Table of Young's modulus, formation energy and bulk modulus for crystals that contain silicon

Calculated Young's modulus, formation energy and bulk modulus for 7 crystals that contain silicon. Method: PBE. Code: GPAW 26.7.0.

\begin{tabular}{lrrrr}
\hline
crystal & structure & Young's modulus (GPa) & formation energy (eV/atom) & bulk modulus (GPa) \\
\hline
Si5Sn3 & Pm & 103 & 0.12 & 62.75 \\
SiGe & P3m1 & 132 & 0.03 & 74.75 \\
Mg8Si3Sn & Pm-3m & 91 & -0.15 & 50.76 \\
Mg8SiGe3 & Pm-3m & 102 & -0.24 & 52.06 \\
MoSiAs & P4/nmm & 213 & -0.26 & 160.20 \\
SnSiO3 & cubic perovskite & 296 & -1.66 & 203.10 \\
SiGeSnO6 & P1 & 50 & -1.86 & 30.97 \\
\hline
\end{tabular}

Sorting by formation energy says little about bulk modulus here.